## Computed formation energy and degree of spin polarisation near the Fermi level of crystals that contain bismuth

Calculations with PBE in GPAW 26.7.0 gave formation energy and degree of spin polarisation near the Fermi level for 11 crystals that contain bismuth. The table collects the results.

| crystal | structure | formation energy (eV/atom) | degree of spin polarisation (%) |
|---|---|---|---|
| MnBiO3 | R3m | −1.36 | 100 |
| BaCr2Bi2O | P4/mmm | −0.55 | 78 |
| InCo4Bi | P-6m2 | 0.41 | 67 |
| SrCaCr2Bi4 | P4mm | −0.18 | 57 |
| InCoAu2Bi | P3m1 | 0.17 | 51 |
| VSi2BiS2 | P4mm | −0.09 | 51 |
| FeIrBi2O6 | P4mm | −0.85 | 40 |
| VAlBi | P3_112 | 0.20 | 29 |
| Mn3Cr3Bi2 | P-6m2 | 0.46 | 20 |
| MnSnBi | Fmmm | 0.14 | 18 |
| NiBiO3 | R3c | −0.92 | 10 |

Of the crystals in the table, MnBiO3 has the highest degree of spin polarisation near the Fermi level, at 100 %. The lowest degree of spin polarisation near the Fermi level belongs to NiBiO3, at 10 %. In this table the degree of spin polarisation near the Fermi level and the formation energy show no clear relation.